Formation energy, volume per atom and band gap in crystals that contain indium

The formation energy, volume per atom and band gap shown here were calculated for 13 crystals that contain indium with SIESTA 5.4.2 at the revPBE+D3(BJ) level.

<table>
<tr><th>crystal</th><th>formation energy (eV/atom)</th><th>volume per atom (Å³)</th><th>band gap (eV)</th></tr>
<tr><td>Al3InO6 (R3)</td><td>-2.6043</td><td>9.5</td><td>3.55</td></tr>
<tr><td>AlInO3 (R3c)</td><td>-2.2686</td><td>10.2</td><td>2.23</td></tr>
<tr><td>AlIn3O6 (R3)</td><td>-1.8907</td><td>11.9</td><td>1.57</td></tr>
<tr><td>In2O3 (R-3c)</td><td>-1.5753</td><td>13.3</td><td>0.92</td></tr>
<tr><td>Ga3InSe4 (P3m1)</td><td>-0.5485</td><td>25.8</td><td>0.56</td></tr>
<tr><td>In3AsP2 (P3m1)</td><td>-0.1237</td><td>26.6</td><td>0.41</td></tr>
<tr><td>In2SeS (P-3m1)</td><td>-0.5748</td><td>27.7</td><td>0.59</td></tr>
<tr><td>In4SbP3 (P-43m)</td><td>-0.0547</td><td>27.7</td><td>0.18</td></tr>
<tr><td>In3SbP2 (P3m1)</td><td>-0.0328</td><td>28.5</td><td>0.00</td></tr>
<tr><td>AlInSbAs (Pm)</td><td>-0.0927</td><td>28.6</td><td>0.22</td></tr>
<tr><td>In8Te2Se3S3 (P3m1)</td><td>-0.4835</td><td>29.0</td><td>0.20</td></tr>
<tr><td>In3SbAsP (Imm2)</td><td>-0.0566</td><td>29.5</td><td>0.00</td></tr>
<tr><td>In4Sb3P (P-43m)</td><td>0.0027</td><td>32.4</td><td>0.00</td></tr>
</table>

Most crystals with a larger band gap have a lower formation energy, with some exceptions. Compare In3AsP2 and In8Te2Se3S3. With 0.41 eV, the band gap of In3AsP2 is larger than the 0.20 eV of In8Te2Se3S3, yet its formation energy, -0.1237 eV/atom, is higher than -0.4835 eV/atom. Averaged over the 4 crystals that contain oxygen, the formation energy is -2.0847 eV/atom. For the remaining crystals it is -0.2183 eV/atom. At 0.0027 eV/atom, the formation energy of In4Sb3P is the highest in the table. At -2.6043 eV/atom, that of Al3InO6 is the lowest. Band gaps calculated with revPBE+D3(BJ) are usually smaller than measured ones.